**Table of mean nearest-neighbour distance and band gap for films that contain selenium**

For 21 films that contain selenium, the table lists mean nearest-neighbour distance and band gap as calculated at the PBEsol level in the unnamed plane-wave code.

\begin{tabular}{lrrrr}
\hline
crystal & crystal structure & film & mean nearest-neighbour distance (Å) & band gap (eV) \\
\hline
Sr5TeSe4(100) & I4/m & 5.0 Å & 2.9809 & 2.46 \\
Zn2CdSe2S(11-20) & P3m1 & 4.0 Å & 2.3414 & 2.27 \\
MgZn4Se4S(11-20) & R3m & 8.0 Å & 2.3722 & 2.13 \\
Zn2BeTeSe2(11-20) & P3m1 & 8.0 Å & 2.3188 & 2.08 \\
KNaSe(110) & half-Heusler & 5.2 Å & 2.9505 & 2.02 \\
Cd4Se3S(010) & Cm & 6.4 Å & 2.5387 & 1.82 \\
Be3CdSeS3(11-20) & R3m & 5.4 Å & 2.1290 & 1.71 \\
ZnCdSe2(11-20) & R3m & 6.2 Å & 2.4490 & 1.66 \\
CdHg4Te4Se(11-20) & R3m & 4.6 Å & 2.6944 & 1.35 \\
ZnHgTeSe(11-20) & P3m1 & 8.5 Å & 2.5240 & 1.22 \\
Cd4HgTe4Se(100) & Imm2 & 9.1 Å & 2.7022 & 1.22 \\
Sc2Ge2Te4Se(010) & Cm & 8.6 Å & 2.7039 & 0.79 \\
GaInAg2Se4(100) & I-4 & 15.0 Å & 2.4597 & 0.41 \\
TaNbSe8(100) & P422 & 17.7 Å & 2.5702 & 0.00 \\
FeAsSe(001) & P2\_1/c & 10.8 Å & 2.2685 & 0.00 \\
ZrVSe4(010) & Pc & 19.0 Å & 2.5141 & 0.00 \\
PdAsSe(110) & – & 9 Å, Se at the surface & 2.4216 & 0.00 \\
Cd2TeSe(110) & – & 8 Å, Te at the surface & 2.7782 & 0.00 \\
Mo3Se2O4(111) & – & 8 Å, Se at the surface & 2.1899 & 0.00 \\
Ti3SeO5(110) & – & 10 Å, Se at the surface & 1.9798 & 0.00 \\
Co3TeSe3(001) & – & 11 Å, Te at the surface & 2.3034 & 0.00 \\
\hline
\end{tabular}

I find the largest value of mean nearest-neighbour distance for Sr5TeSe4(100), 2.9809 Å, and the smallest for Ti3SeO5(110), 1.9798 Å. The band gap and the mean nearest-neighbour distance do not follow each other in any clear way here.